Here we look at 11 point defects in crystals that contain arsenic. For each one, the table gives the distance to the site's neighbours and change in volume per atom as calculated with PBE using the unnamed plane-wave code.

```
crystal     crystal structure                      defect  mean distance to neighbours (Å)  change in volume (%)
KBa2AsBr2               P-6m2  Ca-doped, cell of 24 atoms                           3.3522                −2.141
InAs              zinc blende                    12.5% Si                           2.5052                −2.050
LiZnFe2As2               P4mm  Cu-doped, cell of 24 atoms                           2.6890                −0.827
Y4As3F3                  P2/m                     16.7% O                           1.9930                −0.778
AlGa5As6                   R3   S-doped, cell of 24 atoms                           2.4971                 0.153
In6SbAs2P3               P31m                    5.56% Pb                           2.7935                 1.250
Ga7Sb3As4                  R3  Se-doped, cell of 28 atoms                           2.6251                 1.286
SrCu4As2                 R-3m                       25% S                           2.5404                 1.424
GaCoCuAs               Pmn2_1  Hg-doped, cell of 32 atoms                           2.7736                 1.585
Cd3As2               P4_2/nmc  Te-doped, cell of 40 atoms                           2.9093                 1.641
AlIn5As6                   Cm  Pb-doped, cell of 24 atoms                           2.7885                 1.883
```

Looking down the column, Ca-doped KBa2AsBr2 has the largest distance to the site's neighbours in the table (3.3522 Å), while Y4As3F3 with 16.7% O has the smallest (1.9930 Å). Next, look at distance to the site's neighbours against change in volume per atom. Here the values do not follow any clear pattern. Look at InAs with 12.5% Si next to SrCu4As2 with 25% S. Both have about the same distance to the site's neighbours (2.5052 Å against 2.5404 Å), but the change in volume per atom is −2.050 % for InAs with 12.5% Si and 1.424 % for SrCu4As2 with 25% S.